For 21 crystals of three elements, the elastic constant C11, maximum zone-centre phonon frequency without LO shift, Young's modulus and Debye temperature were computed at the rigid-ion Morse level with LAMMPS 22 Jul 2025. The table gives the results.

```
crystal          structure  C11 (GPa)  max. phonon at Γ, no LO shift (cm⁻¹)  Young's modulus (GPa)  elastic Debye temperature (K)
Mg3Zn4O7               R3m        206                                   715                   95.0                         408.60
MgSc2O4                R3m        265                                   867                  141.2                         566.70
TiSiO4               I-4m2        341                                   851                  236.1                         744.94
NiSnO3                 R3c        318                                   797                  255.4                         572.89
Ca4ZnO5             I4/mmm        205                                   698                  173.7                         589.63
CaZn5O6                 R3        182                                   707                   92.8                         370.38
Sr4ZrO6               R-3c        103                                   738                   86.4                         338.35
MgZn4O5              I-4m2        216                                   683                  100.4                         391.67
ZrGeO4             P-42_1m        382                                   990                  357.8                         737.93
BaSiO3    cubic perovskite        220                                   740                  204.3                         521.11
TiSiO4               F-43m        133                                  1058                   93.4                         519.75
Sr2SiO4             I4/mmm        162                                   798                  143.1                         469.51
Mg2Zn3O5               R3m        207                                   710                   95.7                         406.35
Mg2Zn5O7               R3m        212                                   712                   98.3                         397.50
Mg2SiO4             spinel        298                                   881                  250.9                         831.99
CaZn5O6               P31m        183                                   689                   86.4                         357.18
MgZn4O5                R3m        216                                   697                  100.3                         391.56
ZnSiO3                 R32        344                                   920                  198.5                         603.88
CaZnO2                 R3m        112                                   633                  167.3                         528.35
MnZn5O6               P3m1        192                                   658                   94.1                         364.64
Sc2Sn2O7             Fd-3m        343                                   905                  239.0                         602.47
```

No crystal in the table exceeds the elastic constant C11 of ZrGeO4, and none falls below that of Sr4ZrO6. In most pairs of crystals, the one with the higher elastic constant C11 also has the higher Young's modulus.

Compare Mg3Zn4O7 and CaZnO2: the elastic constant C11 is 206 GPa for Mg3Zn4O7 and 112 GPa for CaZnO2, while the Young's modulus is 95.0 GPa and 167.3 GPa. Against the tendency, the Young's modulus of Mg3Zn4O7 is lower. Averaged over the 4 crystals that contain calcium, the elastic constant C11 is 170 GPa. The remaining crystals average 245 GPa.